We ran PET-OMat-S calculations in UPET 0.3.1 for 12 crystals of space group P3. The table shows the resulting lattice parameter a, longitudinal speed of sound and Debye temperature.

| crystal | a (Å) | longitudinal speed of sound (km/s) | elastic Debye temperature (K) |
|---|---|---|---|
| Si5GeSnC5 | 5.717 | 8.8 | 773.8 |
| Sc3Al3GaIn4BN12 | 5.778 | 7.0 | 524.9 |
| MgBe4CdTe6 | 7.284 | 3.9 | 238.7 |
| Sc3Al3Ga3In2BN12 | 5.667 | 7.4 | 576.6 |
| Ni3SeS | 5.876 | 5.1 | 359.2 |
| TaNbVN3 | 5.147 | 7.3 | 609.7 |
| Al5GaAsPN4 | 5.925 | 7.8 | 613.8 |
| Ca3Ag3AsP2 | 7.142 | 4.7 | 328.1 |
| Ta3VCr2C6 | 5.110 | 6.6 | 492.1 |
| Si5SnPbC5 | 5.815 | 7.2 | 602.2 |
| Sc3Al3Ga2In3BN12 | 5.723 | 7.1 | 545.6 |
| TaSi5SnC5 | 5.809 | 7.3 | 595.8 |

The longitudinal speed of sound tends to follow the Debye temperature. Higher values of one mostly come with higher values of the other. The tendency does not hold for Si5SnPbC5 compared with Sc3Al3Ga3In2BN12. Si5SnPbC5 has the higher Debye temperature, 602.2 K against 576.6 K. Its longitudinal speed of sound of 7.2 km/s is still lower than the 7.4 km/s of Sc3Al3Ga3In2BN12. Si5GeSnC5 has the highest Debye temperature here (773.8 K). MgBe4CdTe6 has the lowest (238.7 K).